**Electron affinity, ionisation energy and band gap for a set of films that contain sulfur**

The table below lists the electron affinity, ionisation energy and band gap of 17 films that contain sulfur, all calculated with LDA in GPAW 26.7.0. The crystal structures entering these calculations had been relaxed with PBE in a prior step.

| crystal | crystal structure | film | electron affinity (eV) | ionisation energy (eV) | band gap (eV) |
|---|---|---|---|---|---|
| Zr2SO3(010) | – | 10 Å, S at the surface | 5.133 | 7.220 | 2.09 |
| AlInS3(10-10) | R-3 | 5.5 Å | 4.955 | 6.549 | 1.59 |
| CdS(11-20) | – | 8 Å, S at the surface | 4.713 | 6.401 | 1.69 |
| CdZnS2(11-20) | R3m | 8.0 Å | 4.498 | 6.319 | 1.82 |
| Si5Se2S8(110) | – | 10 Å, Se at the surface | 4.100 | 6.133 | 2.03 |
| CdHgS2(11-20) | – | 8 Å, S at the surface | 5.019 | 6.062 | 1.04 |
| CdHg2S3(11-20) | P3m1 | 8.5 Å | 5.082 | 5.986 | 0.90 |
| Cd2HgSeS2(11-20) | P3m1 | 8.5 Å | 4.920 | 5.981 | 1.06 |
| Si5Te2S8(110) | – | 10 Å, Te at the surface | 4.064 | 5.622 | 1.56 |
| Cd3Te2S(100) | I-4m2 | 9.1 Å | 4.522 | 5.581 | 1.06 |
| GaCuS2(110) | I-42d | 9.5 Å | 4.337 | 5.458 | 1.12 |
| Al2SeS(100) | Pmn2_1 | 5.6 Å | 4.655 | 5.191 | 0.54 |
| CuAgAs2S2(100) | Pmn2_1 | 3.9 Å | 4.921 | 5.190 | 0.27 |
| Ge3TeSeS(010) | Cm | 8.0 Å | 4.135 | 5.083 | 0.95 |
| GeSnTeS(11-20) | R3m | 8.3 Å | 4.211 | 5.037 | 0.83 |
| Al2CS(11-20) | R3m | 13.8 Å | 4.170 | 4.975 | 0.81 |
| PbS(001) | rock salt | 9.0 Å | 3.939 | 4.804 | 0.86 |

A higher ionisation energy generally goes along with a larger band gap in this set. An example of an exception is provided by CdHg2S3(11-20) and GaCuS2(110). The ionisation energy is higher for CdHg2S3(11-20) (5.986 eV) than for GaCuS2(110) (5.458 eV), but the band gap is smaller for CdHg2S3(11-20), at 0.90 eV against 1.12 eV. With ionisation energies of 6.133 eV and 6.062 eV, Si5Se2S8(110) and CdHgS2(11-20) are almost alike in this respect, but their band gaps, 2.03 eV and 1.04 eV, are clearly apart. Among these crystals, Zr2SO3(010) has the largest band gap, at 2.09 eV, while CuAgAs2S2(100) has the smallest, at 0.27 eV.